## Point defects in crystals that contain magnesium, calculated gap between filled and empty levels and maximum atomic spin moment

Listed are 9 point defects in crystals that contain magnesium with their gap between filled and empty levels and maximum atomic spin moment, as calculated with HSEsol in the unnamed plane-wave code. All structures had been relaxed with PBEsol before these calculations.

| crystal | crystal structure | defect | gap between filled and empty levels (eV) | max. spin moment of an atom (μB) |
|---|---|---|---|---|
| Mg2SeS | C2/m | P-doped, −2.4% biaxial strain in the (11-20) plane, cell of 36 atoms | 0.7 | 0.35 |
| Mg4Si2GeSnN8 | P1 | Mg vacancy (site 2 of 4), cell of 31 atoms | 0.3 | 0.46 |
| MgTa2O6 | Pmn2_1 | Ta vacancy, cell of 35 atoms | 1.7 | 0.95 |
| MgZnO2 | Pmc2_1 | Ag-doped, cell of 32 atoms | 1.0 | 0.40 |
| Mg2VGaP4 | I-4 | V-on-Mg antisite (site 1 of 2), cell of 32 atoms | 0.0 | 1.66 |
| Mg2SiO4 | P-3m1 | N-doped, cell of 42 atoms | 2.7 | 0.53 |
| MgZn4Cd3O8 | Cm | 25% Cu | 1.8 | 0.74 |
| MgZnCdO3 | P3m1 | N-doped, cell of 36 atoms | 0.0 | 0.60 |
| MgZn2O3 | I-4m2 | Mg vacancy, −2.4% biaxial strain in the (001) plane, cell of 29 atoms | 0.0 | 0.35 |

Averaged over the 6 crystals that contain oxygen, the gap between filled and empty levels is 1.2 eV. For the rest it is 0.3 eV. No clear link between the gap between filled and empty levels and the maximum atomic spin moment appears here.